Calculations with PET-OMat-S in UPET 0.3.1 supplied the Debye temperature, bulk modulus and Young's modulus shown here for 10 crystals of space group Cm.

```
crystal        elastic Debye temperature (K)  bulk modulus (GPa)  Young's modulus (GPa)
Zr2HfTiN4                                586                 239                 338.78
YScN2                                    692                 169                 303.31
YSc2Ga2InN6                              516                 151                 194.65
Si5Ge3SnC3                               517                 105                 169.36
Al5Ga3As5N3                              387                  76                 102.75
Si8SnC3                                  454                  66                  96.14
Al2Ga3Sb2As2P                            315                  57                  87.46
Ag4TeSe3S2                               192                  54                  45.74
Ta3Te5Se                                 237                  49                  96.74
Ga3In3Sb5As                              214                  41                  57.22
```

YScN2 has the highest Debye temperature in the table, at 692 K, and Ag4TeSe3S2 the lowest, at 192 K. Crystals with a higher Debye temperature mostly have a higher bulk modulus as well, though not without exceptions. YScN2 and Zr2HfTiN4 run against this tendency: YScN2 has the higher Debye temperature of the two (692 K against 586 K), yet its bulk modulus is lower (169 GPa against 239 GPa). Splitting the table, the 4 crystals that contain nitrogen average 545 K in Debye temperature, while the others average 322 K.